### Crystals that contain oxygen: band gap and effective electron mass

For 11 crystals that contain oxygen, the band gap and effective electron mass were calculated with LDA using SIESTA, and the results are given below. All structures used here had first been relaxed with r2SCAN. LDA usually gives band gaps that are smaller than the measured values.

| crystal | structure | band gap (eV) | electron mass (mₑ) |
|---|---|---|---|
| MgAl2O4 | spinel | 5.377 | 0.46 |
| ScZn4AlO7 | P6_3/mmc | 2.062 | 0.29 |
| ZnCdGe2O6 | R3 | 1.230 | 0.20 |
| RbKNb2O6 | P4/mmm | 1.337 | 0.36 |
| SnSiO4 | P321 | 2.262 | 0.57 |
| Mg6ZnO7 | I4/mmm | 3.011 | 0.41 |
| Y2Si2O7 | C2/m | 4.717 | 0.54 |
| ZrHfGe2O8 | P2 | 2.945 | 0.49 |
| Al4AgAu3O8 | Imm2 | 0.722 | 0.59 |
| Sc2ZnGeO6 | P-6m2 | 0.464 | 0.48 |
| Sc4ZnCdO8 | F-43m | 2.960 | 0.38 |

The largest band gap belongs to MgAl2O4, at 5.377 eV, while Sc2ZnGeO6 has the smallest, at 0.464 eV. Comparing the effective electron mass with the band gap across the table reveals no clear pattern.